My calculations with revTPSS in VASP gave the density of states near the Fermi level and volume per atom of the 20 crystals of two elements shown in the table.

| crystal | structure | DOS within 0.2 eV of the Fermi level (states/eV per atom) | volume per atom (Å³) |
|---|---|---|---|
| Si3C | P3m1 | 0.24 | 14.476 |
| Mo3Sb2 | R-3m | 0.75 | 19.105 |
| WP | WC type | 0.37 | 14.312 |
| NbN | NiAs type | 0.20 | 10.869 |
| CdBi2 | P6/mmm | 0.60 | 28.998 |
| TaMo | CsCl type | 0.60 | 16.459 |
| Hf2Au | I4/mmm | 0.35 | 19.813 |
| TbO | rock salt | 1.61 | 13.967 |
| PtW | Pmma | 0.64 | 14.946 |
| InSn | C2/m | 0.47 | 25.846 |
| Ge2Sn3 | P4/mbm | 0.48 | 23.137 |
| LuBi | rock salt | 0.15 | 29.217 |
| NbRu | CsCl type | 1.53 | 15.598 |
| TlBi | R-3m | 0.60 | 29.993 |
| GaPt3 | Cu3Au type | 0.63 | 14.699 |
| Li3Pb | Fm-3m | 0.32 | 18.633 |
| ScB2 | P6/mmm | 0.30 | 9.942 |
| Ti3In | Cu3Au type | 1.01 | 17.365 |
| PaN | NiAs type | 0.94 | 15.096 |
| Al2W | antifluorite | 1.13 | 18.478 |

I could not find any clear relation between the density of states near the Fermi level and the volume per atom in this table. The mean volume per atom is 29.403 Å³ among the 3 crystals that contain bismuth and 16.632 Å³ among those that do not. I found the largest volume per atom for TlBi, at 29.993 Å³, while the smallest belongs to ScB2, at 9.942 Å³.